We calculated substitution energy and density of states near the Fermi level for 20 point defects in crystals that contain gallium. All values come from PBEsol calculations carried out in Quantum ESPRESSO.

| crystal | crystal structure | defect | substitution energy (eV) | DOS within 0.4 eV of the Fermi level (states/eV per atom) |
|---|---|---|---|---|
| AlGaSbP | R3m | Sn-doped, cell of 28 atoms | 1.04 | 0.13 |
| Ga4PN3 | P3m1 | Zn-doped, cell of 32 atoms | 0.03 | 0.06 |
| GaPd5As | P4/mmm | Cd-doped, cell of 28 atoms | 0.81 | 0.22 |
| AlGa3As2N2 | P3m1 | Se-doped, cell of 32 atoms | -0.41 | 0.13 |
| Ga6PN5 | P3m1 | C-doped, cell of 36 atoms | 1.84 | 0.04 |
| AlGaCO | P3m1 | Zn-doped, cell of 36 atoms | 0.52 | 0.10 |
| Ga3SbAsP | P3m1 | Si-doped, cell of 24 atoms | 0.24 | 0.09 |
| MnGaNi | P6_3/mmc | Cr-doped, cell of 36 atoms | 0.53 | 0.68 |
| Ga4SiPb | R3m | Mg-doped, cell of 24 atoms | -0.28 | 0.41 |
| AlGaPN | Pm | Ge-doped, cell of 32 atoms | 2.09 | 0.13 |
| Al2GaBSb4 | P3m1 | Ge-doped, cell of 32 atoms | 0.89 | 0.14 |
| GaB5As3P3 | P3m1 | Pb-doped, cell of 36 atoms | 3.22 | 0.14 |
| Al2GaCo2 | P3m1 | Zn-doped, cell of 30 atoms | 0.97 | 0.74 |
| GaW3 | Pm-3n | Pb-doped, cell of 32 atoms | 2.96 | 0.41 |
| Ga2InSb2As | P3m1 | Pb-doped, cell of 24 atoms | 0.75 | 0.15 |
| AlGa2AsN2 | P3m1 | Si-doped, cell of 24 atoms | 1.73 | 0.11 |
| Ga4As3N | P-43m | Se-doped, cell of 32 atoms | -0.62 | 0.08 |
| AlGaMo6 | Pm-3 | Cd-doped, cell of 32 atoms | 2.12 | 0.44 |
| AlGaAu | I-4m2 | In-doped, +4.5% biaxial strain in the (001) plane, cell of 24 atoms | 0.21 | 0.29 |
| GaIn2SbAs2 | P3m1 | Zn-doped, cell of 24 atoms | 0.19 | 0.13 |

Of all the entries, Zn-doped Al2GaCo2 reaches the highest density of states near the Fermi level and C-doped Ga6PN5 the lowest, with 0.74 states/eV per atom and 0.04 states/eV per atom respectively. Sorting the crystals by density of states near the Fermi level does not bring any clear order into their substitution energies. The mean density of states near the Fermi level is 0.09 states/eV per atom for the 6 crystals that contain nitrogen and 0.29 states/eV per atom for all other entries.

The defects are neutral, and their energies are for atoms exchanged with the pure elements.